For 13 crystals of space group Pnma, the table reports volume per atom and density as obtained from calculations with PET-MAD-S 1.6+D3(BJ). These calculations were carried out in UPET 0.3.1. The mean atomic mass is included for reference. It is obtained from the formula rather than computed.

```json
[
  {"crystal": "CaH2", "mean atomic mass (u)": 14.0, "volume per atom (Å³)": 11.5, "density (g/cm³)": 2.02},
  {"crystal": "BaI2", "mean atomic mass (u)": 130.4, "volume per atom (Å³)": 41.7, "density (g/cm³)": 5.20},
  {"crystal": "LaYO3", "mean atomic mass (u)": 55.2, "volume per atom (Å³)": 15.1, "density (g/cm³)": 6.06},
  {"crystal": "BiSI", "mean atomic mass (u)": 122.6, "volume per atom (Å³)": 31.0, "density (g/cm³)": 6.57},
  {"crystal": "SrF2", "mean atomic mass (u)": 41.9, "volume per atom (Å³)": 14.6, "density (g/cm³)": 4.77},
  {"crystal": "Ba2ZnS3", "mean atomic mass (u)": 72.7, "volume per atom (Å³)": 26.3, "density (g/cm³)": 4.59},
  {"crystal": "AsPO4", "mean atomic mass (u)": 28.3, "volume per atom (Å³)": 12.4, "density (g/cm³)": 3.78},
  {"crystal": "SbSCl", "mean atomic mass (u)": 63.1, "volume per atom (Å³)": 25.3, "density (g/cm³)": 4.14},
  {"crystal": "Bi2S3", "mean atomic mass (u)": 102.8, "volume per atom (Å³)": 25.0, "density (g/cm³)": 6.84},
  {"crystal": "Sb2S3", "mean atomic mass (u)": 67.9, "volume per atom (Å³)": 24.5, "density (g/cm³)": 4.60},
  {"crystal": "SbSBr", "mean atomic mass (u)": 77.9, "volume per atom (Å³)": 26.9, "density (g/cm³)": 4.81},
  {"crystal": "BiSBr", "mean atomic mass (u)": 107.0, "volume per atom (Å³)": 27.5, "density (g/cm³)": 6.46},
  {"crystal": "SbSI", "mean atomic mass (u)": 93.6, "volume per atom (Å³)": 30.0, "density (g/cm³)": 5.19}
]
```

The data show a tendency for the mean atomic mass and the density to move together. A crystal with a higher mean atomic mass mostly has a higher density. A counterexample is found in BaI2 and Bi2S3. With 130.4 u against 102.8 u, BaI2 has the higher mean atomic mass. With 5.20 g/cm³ against 6.84 g/cm³, its density is still lower than that of Bi2S3. A heavier mean atomic mass raises density, and a larger volume per atom lowers it. For BaI2 the second effect dominates, with 41.7 Å³ against 25.0 Å³ for Bi2S3. It is therefore less dense than Bi2S3.